## Values of minimum direct gaps for crystals that contain sulfur

The minimum direct gaps shown here for 18 crystals that contain sulfur come from PBEsol+U calculations run in VASP 6.6.1. The crystal structures were relaxed with r2SCAN before these calculations. No calculation is needed for the mean atomic mass, since the formula fixes it.

| crystal | structure | minimum direct gap (eV) | mean atomic mass (u) |
|---|---|---|---|
| Mg2SeS | R3m | 2.64 | 40 |
| ZnS | R3m | 2.54 | 49 |
| Li2MgSnS4 | Pc | 2.52 | 36 |
| Li2ZnSnS4 | Pc | 2.30 | 41 |
| MgZnSeS | P3m1 | 2.08 | 50 |
| Zn2BeSe2S | P3m1 | 2.05 | 55 |
| Zn2SeS | R3m | 1.77 | 60 |
| Zn5CdS6 | P3m1 | 1.62 | 53 |
| CdZnS2 | Pmn2_1 | 1.51 | 60 |
| Zn2CdSe2S | P3m1 | 1.22 | 72 |
| Cd4Pb2Se3S3 | P3m1 | 1.21 | 100 |
| Zn4TeSe2S | Cm | 1.07 | 72 |
| Mg2Cd4Se3S3 | P3m1 | 1.00 | 69 |
| Zn2Cd4Se3S3 | P3m1 | 0.71 | 76 |
| Cu2GeTeS2 | Imm2 | 0.70 | 65 |
| Zn6Te3Se2S | P3m1 | 0.68 | 80 |
| Cd2SeS | R3m | 0.59 | 84 |
| ZnIn4P4S | R3m | 0.52 | 68 |

The mean atomic mass and the minimum direct gap mostly move in opposite directions, so a higher mean atomic mass usually means a smaller minimum direct gap. Cd4Pb2Se3S3 doesn't follow this tendency: its mean atomic mass is higher than that of ZnIn4P4S (100 u against 68 u), yet its minimum direct gap is larger (1.21 eV against 0.52 eV). Zn2CdSe2S and Cu2GeTeS2 also go against the trend. Zn2CdSe2S has the higher mean atomic mass (72 u against 65 u), yet its minimum direct gap is larger (1.22 eV against 0.70 eV). The mean minimum direct gap is 0.82 eV across the 3 crystals that contain tellurium, compared with 1.62 eV across the others. The largest minimum direct gap in the table belongs to Mg2SeS, at 2.64 eV, and the smallest minimum direct gap belongs to ZnIn4P4S, at 0.52 eV.